### Ionisation energy and band gap of films with (100) faces

Below are 7 films with (100) faces. For each one the table gives the ionisation energy and band gap, as calculated with HSE06 in VASP. The structures used here had been relaxed beforehand with a different method, PBEsol.

```
crystal	crystal structure	film	ionisation energy (eV)	band gap (eV)
Ga5Sb3As2(100)	–	8 Å, As at the surface	5.1	1.353
SiO2(100)	P4_12_12	7.6 Å	9.4	7.439
Al2GaAs3(100)	Imm2	8.0 Å	5.7	1.783
CdPbS2(100)	Pmn2_1	3.9 Å	5.6	2.149
Ga3SbAs2(100)	I-4m2	6.2 Å	5.0	0.345
HfTiO4(100)	Pmn2_1	7.8 Å	8.4	5.540
VBS4(100)	I-4	5.0 Å	6.4	1.629
```

A higher ionisation energy mostly comes with a larger band gap in this table, though not in every case. Exceptions exist. Take VBS4(100): its ionisation energy, 6.4 eV, is higher than that of CdPbS2(100), 5.6 eV. Yet its band gap, 1.629 eV, is smaller than that of CdPbS2(100), 2.149 eV.